### Worked example on crystals of space group I4/mmm: elastic constant C33 and Grüneisen parameter

The values in the table were not taken from experiment but calculated with PBEsol in VASP 6.6.1: they gave the elastic constant C33 and Grüneisen parameter of 7 crystals of space group I4/mmm.

```json
[
  {"crystal": "KRh2P2", "C33 (GPa)": 56.72, "Grüneisen parameter at 300 K": 1.192},
  {"crystal": "SrRh2Ge2", "C33 (GPa)": 122.43, "Grüneisen parameter at 300 K": 1.469},
  {"crystal": "ZrTi3H8", "C33 (GPa)": 164.59, "Grüneisen parameter at 300 K": 1.156},
  {"crystal": "LaOs2Si2", "C33 (GPa)": 209.58, "Grüneisen parameter at 300 K": 1.408},
  {"crystal": "YCo2Si2", "C33 (GPa)": 253.32, "Grüneisen parameter at 300 K": 1.522},
  {"crystal": "HfPd2", "C33 (GPa)": 281.72, "Grüneisen parameter at 300 K": 2.166},
  {"crystal": "Al2Ru", "C33 (GPa)": 287.94, "Grüneisen parameter at 300 K": 1.716}
]
```

On the whole, the elastic constant C33 was higher where the Grüneisen parameter was larger. For KRh2P2 compared with ZrTi3H8, the tendency was reversed. The Grüneisen parameter was 1.192 against 1.156, while the elastic constant C33 was 56.72 GPa against 164.59 GPa, so KRh2P2 had the larger Grüneisen parameter and still the lower elastic constant C33. Reading down the column, we found the highest elastic constant C33 for Al2Ru (287.94 GPa) and the lowest elastic constant C33 for KRh2P2 (56.72 GPa).